Computed values of the Fermi velocity and formation energy are given for 7 crystals of space group R3m. We used PBE within VASP.

<table>
<tr><th>crystal</th><th>mean Fermi velocity (×10⁵ m/s)</th><th>formation energy (eV/atom)</th></tr>
<tr><td>In2Ag</td><td>9.6</td><td>0.03</td></tr>
<tr><td>Al2NiCu</td><td>5.2</td><td>-0.12</td></tr>
<tr><td>CuBiS2</td><td>3.5</td><td>-0.10</td></tr>
<tr><td>CdNiSe2</td><td>3.1</td><td>-0.27</td></tr>
<tr><td>ZrTiCS</td><td>3.0</td><td>-1.24</td></tr>
<tr><td>TiAlN2</td><td>2.4</td><td>-1.27</td></tr>
<tr><td>Y2ClF</td><td>1.3</td><td>-1.97</td></tr>
</table>

We observe a positive trend between the formation energy and the Fermi velocity. Exceptions may occur. CuBiS2 and Al2NiCu form an exception. CuBiS2 leads in formation energy, with -0.10 eV/atom against -0.12 eV/atom. Its Fermi velocity is lower nonetheless, with 3.5 ×10⁵ m/s against 5.2 ×10⁵ m/s. Among these crystals, the formation energy is highest for In2Ag (0.03 eV/atom). It is lowest for Y2ClF (-1.97 eV/atom).